Calculated electron affinity and minimum direct gap of films with (11-20) faces that contain nitrogen

This page gathers electron affinity and minimum direct gap for 12 films with (11-20) faces that contain nitrogen. None of these numbers are measured. They come from r2SCAN calculations run in VASP. All structures used here were first relaxed with PBEsol.

```
crystal	crystal structure	film	electron affinity (eV)	minimum direct gap (eV)
AlGaPN(11-20)	P3m1	8.7 Å	4.025	1.14
B4PN3(11-20)	P3m1	4.0 Å	4.690	0.58
MgSiN2(11-20)	P3m1	7.7 Å	2.818	2.12
ScGaN2(11-20)	R3m	9.9 Å	2.329	2.14
MgGeN2(11-20)	P3m1	9.6 Å	3.873	1.14
Ga2PN(11-20)	P3m1	5.3 Å	4.245	1.63
In3SbPN(11-20)	P3m1	8.1 Å	4.482	0.32
GaInAsN(11-20)	–	7 Å, As at the surface	4.433	0.49
Sc2Al5Ga3N10(11-20)	–	8 Å, Sc at the surface	1.761	2.74
AlBAsN(11-20)	R3m	9.8 Å	3.825	1.26
BN(11-20)	wurtzite	8.9 Å	2.483	4.88
AlN(11-20)	wurtzite	9.3 Å	2.519	3.57
```

BN(11-20) comes out on top in minimum direct gap, at 4.88 eV, while In3SbPN(11-20) sits at the bottom with 0.32 eV. On the whole, a larger electron affinity goes with a smaller minimum direct gap in this table. Expect some exceptions.

Not every pair follows this. For Ga2PN(11-20) the electron affinity is 4.245 eV and the minimum direct gap is 1.63 eV. For MgGeN2(11-20) they are 3.873 eV and 1.14 eV. So the larger electron affinity here comes with the larger minimum direct gap. Another exception is BN(11-20): it has a larger electron affinity than Sc2Al5Ga3N10(11-20) (2.483 eV versus 1.761 eV), but its minimum direct gap is larger (4.88 eV versus 2.74 eV).